## Calculated Young's modulus and transverse speed of sound for crystals that contain sulfur

Below are the Young's modulus and transverse speed of sound of 10 crystals that contain sulfur. We calculated them with r2SCAN+D4, using the unnamed code. Bear in mind that the mean atomic mass is not a computed value. The formula fixes it.

| crystal | Young's modulus (GPa) | transverse speed of sound (km/s) | mean atomic mass (u) |
|---|---|---|---|
| CsS2O6 (R-3m) | 233.5 | 4.375 | 33 |
| AlGaS3 (R3c) | 124.8 | 3.618 | 39 |
| NaInS2 (R-3m) | 85.2 | 2.913 | 50 |
| MgS2 (R-3m) | 54.0 | 2.866 | 29 |
| Na2In3AgS6 (C2/m) | 84.0 | 2.644 | 58 |
| Na3SI (Pm-3m) | 32.6 | 2.245 | 46 |
| InAgS2 (R-3m) | 68.7 | 2.044 | 72 |
| BaS2 (C2/c) | 38.4 | 1.947 | 67 |
| MgHg3S4 (P3m1) | 42.3 | 1.561 | 94 |
| Ag3SI (R3) | 33.1 | 1.310 | 97 |

Crystals with a higher Young's modulus tend to have a higher transverse speed of sound as well. The rule is not strict. MgHg3S4 is an exception. Its Young's modulus is higher than that of Na3SI (42.3 GPa against 32.6 GPa). Yet its transverse speed of sound is lower: 1.561 km/s against 2.245 km/s. The Young's modulus ranges from 32.6 GPa for Na3SI to 233.5 GPa for CsS2O6.